# Crystals of space group C222 compared by formation energy and lattice parameter a

For 6 crystals of space group C222, we calculated the formation energy and lattice parameter a with r2SCAN+rVV10, using the unnamed plane-wave code, and collect the results here. The mean atomic mass column is taken from the formulas rather than computed.

| crystal | formation energy (eV/atom) | mean atomic mass (u) | a (Å) |
|---|---|---|---|
| Mg2CdHg2Te5 | -0.566 | 120 | 6.511 |
| AuPdSn8 | -0.104 | 125 | 6.461 |
| Sr2TiTaNi2As4 | -0.876 | 82 | 5.583 |
| Ge2SnO6 | -1.597 | 40 | 5.464 |
| TiGe2O6 | -2.214 | 32 | 5.383 |
| Ge2CO6 | -1.378 | 28 | 5.001 |

As the lattice parameter a rises, the mean atomic mass mostly rises too, though not in every case. Compare Mg2CdHg2Te5 and AuPdSn8: Mg2CdHg2Te5 has the larger lattice parameter a, 6.511 Å against 6.461 Å, yet its mean atomic mass of 120 u is lower than the 125 u found for AuPdSn8. Averaged over the 3 entries that contain germanium, the lattice parameter a is 5.283 Å. For the rest it is 6.185 Å.